The table below lists the distance to the site's neighbours, maximum gap near the Fermi level and change in volume per atom of 11 zirconium-doped crystals, all of which were calculated with PBE in Quantum ESPRESSO.

```
crystal,crystal structure,defect,mean distance to neighbours (Å),max. gap near the Fermi level (eV),change in volume (%)
InHF2,P4/mmm,"Zr-doped, cell of 32 atoms",1.99,1.593,3.936
ScF3,ReO3 type,"Zr-doped, cell of 32 atoms",2.05,5.877,1.897
ScAlGa2N4,P3m1,"Zr-doped, cell of 32 atoms",2.07,2.269,0.850
Li2NbBiO6,R-3,"Zr-doped, cell of 40 atoms",2.09,1.155,1.376
LaTaO4,P2_1/c,"Zr-doped, cell of 24 atoms",2.11,3.720,1.189
ScAlGa2O6,R3,"Zr-doped, cell of 40 atoms",2.13,3.644,2.008
LaYTa2O8,P2,"Zr-doped, cell of 24 atoms",2.13,3.990,0.702
TiSiC2,R3m,"Zr-doped, cell of 28 atoms",2.15,1.233,1.825
LaYAl2O6,R32,"Zr-doped, cell of 40 atoms",2.20,3.922,-0.188
Sc2GaN3,P-3m1,"Zr-doped, cell of 24 atoms",2.23,0.721,0.579
ScInN2,R-3m,"Zr-doped, cell of 32 atoms",2.27,1.120,-0.210
```

On the whole, the change in volume per atom is smaller where the distance to the site's neighbours is larger, even if not every pair of crystals follows this pattern. An exception to the trend appears when Zr-doped ScAlGa2O6 is compared with Zr-doped ScAlGa2N4. The distance to the site's neighbours of Zr-doped ScAlGa2O6, 2.13 Å, is larger than that of Zr-doped ScAlGa2N4, 2.07 Å, and still its change in volume per atom is larger, 2.008 % against 0.850 %.